For 12 crystals of two elements I ran WC calculations in Quantum ESPRESSO. The table shows the resulting degree of spin polarisation near the Fermi level, density of states near the Fermi level and maximum atomic spin moment. The structures were relaxed beforehand with PBE, not with the method used for these values. The mean atomic mass isn't a calculated result. It follows directly from the formula.

| crystal | structure | mean atomic mass (u) | degree of spin polarisation (%) | DOS within 0.2 eV of the Fermi level (states/eV per atom) | max. spin moment of an atom (μB) |
|---|---|---|---|---|---|
| NiPt | P4/mmm | 126.89 | 57.30 | 1.501 | 0.8 |
| Ni3Pt | Cu3Au type | 92.79 | 69.33 | 1.619 | 0.8 |
| CrSb | NiAs type | 86.88 | 32.29 | 0.558 | 2.8 |
| CoPd | WC type | 82.68 | 73.55 | 1.058 | 2.0 |
| Co3Pd | P-6m2 | 70.80 | 69.66 | 1.030 | 1.8 |
| Ni3Pd | P-6m2 | 70.62 | 81.47 | 2.124 | 0.8 |
| Co3Ru | P-6m2 | 69.47 | 33.68 | 1.186 | 1.8 |
| Fe3Pd | P-6m2 | 68.49 | 73.36 | 1.188 | 2.8 |
| MnCo3 | P-6m2 | 57.93 | 20.23 | 1.339 | 1.7 |
| AlCo3 | P-6m2 | 50.95 | 37.39 | 0.784 | 1.7 |
| VO2 | P4_2/mnm | 27.65 | 93.14 | 0.516 | 0.8 |
| MnB2 | P6/mmm | 25.52 | 0.53 | 0.331 | 1.7 |

I can't see any clear relation between the density of states near the Fermi level and the degree of spin polarisation near the Fermi level in this table. The 4 crystals that contain palladium have a mean degree of spin polarisation near the Fermi level of 74.51 %, the others one of 42.99 %.

The density of states near the Fermi level of Co3Ru (1.186 states/eV per atom) is very close to that of Fe3Pd (1.188 states/eV per atom). Their degree of spin polarisation near the Fermi level is not: I get 33.68 % and 73.36 %. Of all the entries, VO2 comes out with the highest degree of spin polarisation near the Fermi level (93.14 %), while the lowest degree of spin polarisation near the Fermi level belongs to MnB2 (0.53 %).